**Tabulated effective hole mass, minimum direct gap and effective electron mass of crystals that contain oxygen**

The following table contains calculated values of the effective hole mass, minimum direct gap and effective electron mass for 10 crystals that contain oxygen. The calculations were performed in SIESTA 5.4.2 with LDA. Structural relaxation was carried out in advance with rev-vdW-DF2, not with the method used for the values reported here.

```
crystal           hole mass (mₑ)  minimum direct gap (eV)  electron mass (mₑ)
CrWO6 (P2_1/m)              1.68                     1.49               1.116
Ga2Ge2O5 (P-3m1)            1.04                     0.92               1.015
CdSn3O4 (P4mm)              0.90                     1.20               0.930
WMo3O12 (Pm)                1.69                     2.15               0.843
MgGeSn2O4 (Cm)              1.53                     1.90               0.425
ZnSn5O6 (P4mm)              1.39                     1.36               0.394
MgSn3O4 (Cm)                2.16                     1.34               0.379
Mg2Sb2O5 (P-3m1)            1.54                     1.48               0.362
ZnSnO2 (P4mm)               1.66                     1.86               0.338
SnO (Pmn2_1)                0.86                     1.95               0.328
```

Within this set of crystals, the minimum direct gap shows no evident dependence on the effective hole mass. A mean effective hole mass of 1.74 mₑ is obtained for the 3 crystals that contain magnesium, against 1.32 mₑ for all others.